## Platinum vacancies: calculated outward shift of the neighbours, density of states near the Fermi level and maximum shift of a host atom

Calculated values of the outward shift of the neighbours, density of states near the Fermi level and maximum shift of a host atom are presented for 10 platinum vacancies. The calculations were carried out with VASP at the r2SCAN level.

```
crystal	crystal structure	defect	mean outward shift of neighbours (Å)	DOS within 0.4 eV of the Fermi level (states/eV per atom)	max. shift of a host atom (Å)
TiPt	Pmma	Pt vacancy, cell of 31 atoms	0.0	0.89	0.127
Cu2Pt	I4/mmm	Pt vacancy, cell of 26 atoms	-0.1	0.43	0.287
PdPtSi	I-4m2	Pt vacancy, cell of 23 atoms	0.0	0.39	0.073
Al2Pt	antifluorite	Pt vacancy, cell of 23 atoms	0.1	0.37	0.056
PtSn	NiAs type	Pt vacancy, cell of 31 atoms	-0.1	0.36	0.083
PtSb2	Pa-3	Pt vacancy, cell of 23 atoms	-0.1	0.34	0.121
BaPtSi3	I4mm	Pt vacancy, cell of 24 atoms	0.2	0.31	0.384
Ga3Pt5	Cmmm	Pt vacancy (next to 6 Ga and 6 Pt), cell of 31 atoms	-0.1	0.31	0.159
LiIn2Pt	Heusler	Pt vacancy, cell of 31 atoms	-0.1	0.24	0.083
AlPt	P2_13	Pt vacancy, cell of 31 atoms	0.0	0.23	0.095
```

The density of states near the Fermi level is highest for the Pt vacancy in TiPt, at 0.89 states/eV per atom, and lowest for the Pt vacancy in AlPt, at 0.23 states/eV per atom. Comparison of the density of states near the Fermi level with the outward shift of the neighbours reveals no consistent trend across these crystals.